Calculated maximum gap near the Fermi level and maximum atomic spin moment for bismuth-doped crystals

Using GPAW 26.7.0, the maximum gap near the Fermi level and maximum atomic spin moment of the 7 bismuth-doped crystals collected in this table were computed with PBE.

```
crystal	crystal structure	defect	max. gap near the Fermi level (eV)	max. spin moment of an atom (μB)
PtTe2	–	Bi-doped, sheet, cell of 36 atoms	0.6	0.056
ZnSnO3	R3c	Bi-doped, cell of 40 atoms	0.8	0.140
MgCdS2	R3m	Bi-doped, cell of 28 atoms	0.8	0.191
PbIF	–	Bi-doped, sheet, cell of 24 atoms	0.9	0.307
MgTe	zinc blende	Bi-doped, cell of 32 atoms	1.7	0.189
CaLa2SnO6	R-3	Bi-doped, cell of 40 atoms	1.8	0.174
SiO2	R32	Bi-doped, cell of 27 atoms	3.4	0.130
```

For these entries, knowing the maximum gap near the Fermi level does not allow the maximum atomic spin moment to be judged in any clear way. At the upper end of the range of maximum atomic spin moment lies Bi-doped PbIF with 0.307 μB, and at the lower end Bi-doped PtTe2 with 0.056 μB.